Results for crystals of space group P3m1: elastic constant C44, density and bulk modulus

I ran PBE calculations in the unnamed code for 7 crystals of space group P3m1, and the table gives the resulting elastic constant C44, density and bulk modulus.

| crystal | C44 (GPa) | density (g/cm³) | bulk modulus (GPa) |
|---|---|---|---|
| CsYWMoO8 | 10 | 3.85 | 19 |
| Mg3Te2Se | 11 | 3.54 | 37 |
| ZnHgO2 | 14 | 8.28 | 95 |
| AlGaIn2Sb4 | 19 | 5.08 | 41 |
| AlGaIn2As4 | 25 | 4.90 | 55 |
| AlGaIn2P4 | 31 | 3.96 | 68 |
| Sc2Al3InN6 | 51 | 4.00 | 156 |

At the upper end of the bulk modulus values is Sc2Al3InN6 with 156 GPa. At the lower end is CsYWMoO8 with 19 GPa. As a rule, though not without exceptions, a higher elastic constant C44 goes together with a higher bulk modulus in this table. One departure from the trend: AlGaIn2As4 has a higher elastic constant C44 than ZnHgO2 (25 GPa versus 14 GPa), while its bulk modulus is lower (55 GPa versus 95 GPa). The bulk modulus falls at every step of the series AlGaIn2P4 68 GPa, AlGaIn2As4 55 GPa, AlGaIn2Sb4 41 GPa, in which one element descends its group.